## Crystals of space group Pmm2 that contain phosphorus: minimum direct gaps

For 10 crystals of space group Pmm2 that contain phosphorus, the minimum direct gaps were calculated with HSE06@PBE. The calculations were run in GPAW 26.7.0, and the results are collected in the table below. Structural relaxation preceded these calculations and was done with PBE. Unlike the other columns, the mean atomic mass comes from the formula alone.

```
crystal     minimum direct gap (eV)  mean atomic mass (u)
Al6AsP5                        2.14                 32.64
Al3AsP2                        2.14                 36.30
Al3BAs2P2                      1.46                 37.94
AlGa3P4                        2.35                 45.01
Al3InAs2P2                     2.02                 50.94
Ga6AsP5                        2.08                 54.01
AlGa3As2P2                     1.87                 55.99
Ga4SbAsP2                      0.97                 67.19
In6AsP5                        0.84                 76.56
SrPbPI                         1.68                113.17
```

Crystals with a higher mean atomic mass tend to have a smaller minimum direct gap. The tendency does not hold for Ga6AsP5 and Al3BAs2P2. Of the two, Ga6AsP5 has the higher mean atomic mass, at 54.01 u compared with 37.94 u. Its minimum direct gap, however, is larger: 2.08 eV compared with 1.46 eV.

Calculations of this kind do not show whether all of these crystals can be made. Some of them exist only on paper.